Calculated mean nearest-neighbour distance, density of states near the Fermi level and formation energy of crystals that contain selenium

This entry collects calculated values of the mean nearest-neighbour distance, density of states near the Fermi level and formation energy for 13 crystals that contain selenium. All calculations were carried out in GPAW at the PBEsol level.

```
crystal,structure,mean nearest-neighbour distance (Å),DOS within 0.2 eV of the Fermi level (states/eV per atom),formation energy (eV/atom)
KVSe2,R3m,2.7197,1.07,-0.865
Fe3Ni3Se4,Cm,2.3635,0.93,-0.073
ScSe,rock salt,2.6958,0.59,-1.685
TaCuSe3,Amm2,2.4596,0.49,-0.267
YSbTeSe,R3m,2.9173,0.49,-0.667
CuBiSe2,R3m,2.5179,0.42,-0.073
OsSe4,C2/m,2.4363,0.34,-0.051
Na6SeC,Pmmm,2.6018,0.30,0.170
Ag6SeC,P-6m2,2.4433,0.29,0.678
TlAgSe2,R3m,2.5978,0.28,-0.120
InSe,Pnma,2.6982,0.26,-0.370
Zn4TeSe2S,C2/m,2.5541,0.17,-0.376
Sn2SeS,P3m1,2.7542,0.13,-0.388
```

The largest mean nearest-neighbour distance in the table belongs to YSbTeSe (2.9173 Å), the smallest to Fe3Ni3Se4 (2.3635 Å). The mean nearest-neighbour distance and the formation energy tend to move in opposite directions: where the mean nearest-neighbour distance is larger, the formation energy is mostly lower.

Na6SeC and TaCuSe3 illustrate that the relation is not strict: Na6SeC has the larger mean nearest-neighbour distance of the two (2.6018 Å against 2.4596 Å), yet the higher formation energy (0.170 eV/atom against -0.267 eV/atom). Another case of this kind concerns Sn2SeS and ScSe. The mean nearest-neighbour distance of Sn2SeS is larger, at 2.7542 Å as opposed to 2.6958 Å, while its formation energy is higher, with -0.388 eV/atom for Sn2SeS and -1.685 eV/atom for ScSe.